Results for crystals of space group P4/mmm: Fermi velocities

The table lists the Fermi velocities of 9 crystals of space group P4/mmm, which we calculate with MS2 in GPAW. The structures come from a prior relaxation with PBEsol. The formula fixes the mean atomic mass, so this column is not a calculated result.

```
crystal,mean atomic mass (u),mean Fermi velocity (×10⁵ m/s)
HfCrN2,64.6,6.476
FeCo2Pd,70.0,4.635
ZrCrN2,42.8,6.220
LiInO,45.9,8.054
CoPt,127.0,5.096
ZrVC2,41.5,4.242
TiVC2,30.7,4.685
CaCuO2,33.9,7.029
TeSe,103.3,14.766
```

Among the crystals, TeSe reaches the highest Fermi velocity with 14.766 ×10⁵ m/s, while ZrVC2 shows the lowest Fermi velocity with 4.242 ×10⁵ m/s. The Fermi velocity does not follow the mean atomic mass in any clear way across these crystals.